Density, volume per atom and band gap of crystals of the CsCl type from calculation

We calculate the density, volume per atom and band gap of 8 crystals of the CsCl type with LDA, using the unnamed code, and collect the results in the table below. The mean atomic mass is not a result of the calculations. It follows directly from the formula. Measured band gaps are usually larger than those that LDA gives. As a rule, LDA places volumes a bit below the measured ones. The densities then rise a bit too high.

| crystal | density (g/cm³) | mean atomic mass (u) | volume per atom (Å³) | band gap (eV) |
|---|---|---|---|---|
| KCl | 2.6 | 37 | 24.04 | 5.1 |
| LaTi | 6.4 | 93 | 24.20 | 0.0 |
| TlCl | 7.9 | 120 | 25.20 | 1.6 |
| RbCl | 3.7 | 60 | 27.09 | 5.1 |
| BiSb | 10.0 | 165 | 27.57 | 0.0 |
| KBr | 3.5 | 60 | 28.09 | 4.0 |
| RbBr | 4.4 | 83 | 31.22 | 4.1 |
| CsCl | 4.5 | 84 | 31.27 | 5.0 |

Sort the table by mean atomic mass, and the band gap mostly decreases along it. The tendency breaks for CsCl and KBr. With 84 u against 60 u, the mean atomic mass of CsCl is higher, yet its band gap (5.0 eV) is larger than that of KBr (4.0 eV). The 4 crystals that contain chlorine have a mean band gap of 4.2 eV. The others average 2.0 eV.